Here, 9 crystals of space group R3m are listed with their Young's modulus and Debye temperature. Each value was computed with MACE-MPA-0 in MACE.

```
crystal     Young's modulus (GPa)  elastic Debye temperature (K)
GeSb7                        28.2                          138.2
Ca2Zn3O5                     54.2                          301.2
Zn3Ga2O6                    126.5                          426.1
MgSiN2                      161.6                          676.1
WGeC2                       182.7                          389.7
CoNi2Pd                     237.9                          445.7
V2Ga2Fe3Co                  240.6                          491.0
ZrHfCO                      269.6                          464.8
Si7GeC8                     368.2                          980.2
```

Crystals with a higher Young's modulus tend to have a higher Debye temperature as well. This is a general trend and not a strict rule. One exception can be seen when CoNi2Pd is compared with MgSiN2. CoNi2Pd has the higher Young's modulus, 237.9 GPa against 161.6 GPa. But its Debye temperature is lower, 445.7 K against 676.1 K.

A mean Young's modulus of 273.5 GPa is found for the 3 crystals that contain carbon. The remaining crystals give a mean of 141.5 GPa. Si7GeC8 has a Young's modulus of 368.2 GPa. This is the highest Young's modulus in the table. GeSb7 has the lowest Young's modulus, at 28.2 GPa.